## Point defects in crystals that contain aluminium: defect formation energy, maximum shift of a host atom and outward shift of the neighbours

We calculated the defect formation energy, maximum shift of a host atom and outward shift of the neighbours of 8 point defects in crystals that contain aluminium with r2SCAN in VASP, and the table summarizes the results.

| crystal | crystal structure | defect | defect formation energy (eV) | max. shift of a host atom (Å) | mean outward shift of neighbours (Å) |
|---|---|---|---|---|---|
| Sc3AlN4 | C2/m | Sc vacancy (site 1 of 2), cell of 31 atoms | 9.607 | 0.199 | 0.14 |
| Al2InSb3 | Cm | Al-on-In antisite (site 2 of 2), cell of 24 atoms | -0.017 | 0.124 | -0.11 |
| Al2GaN3 | P-3m1 | Al-on-N antisite (next to 6 Al), cell of 24 atoms | 15.633 | 0.178 | 0.17 |
| V2AlC | P6_3/mmc | C-on-Al antisite, cell of 32 atoms | 4.475 | 0.121 | -0.06 |
| Al6As3PN2 | P31m | Al-on-As antisite, cell of 36 atoms | 3.263 | 0.405 | 0.03 |
| Al2SiO5 | Pnma | Si vacancy, cell of 31 atoms | 15.274 | 0.333 | 0.14 |
| AlInP2 | P-4m2 | In-on-Al antisite, cell of 32 atoms | 0.740 | 0.141 | 0.14 |
| YScAl2N4 | P2/m | Y vacancy, cell of 31 atoms | 8.190 | 0.146 | 0.03 |

Of all the crystals listed, the Al-on-N antisite in Al2GaN3 has the highest defect formation energy, at 15.633 eV. The lowest value belongs to the Al-on-In antisite in Al2InSb3, at -0.017 eV. Crystals with a larger outward shift of the neighbours mostly have a higher defect formation energy as well, though this is a tendency and not a strict rule. The trend does not hold for the In-on-Al antisite in AlInP2 and the Y vacancy in YScAl2N4. The outward shift of the neighbours is 0.14 Å for the In-on-Al antisite in AlInP2 and 0.03 Å for the Y vacancy in YScAl2N4, while the defect formation energy is 0.740 eV and 8.190 eV respectively, so the defect formation energy of the In-on-Al antisite in AlInP2 is lower. The defects are neutral, and their energies are for atoms exchanged with the pure elements.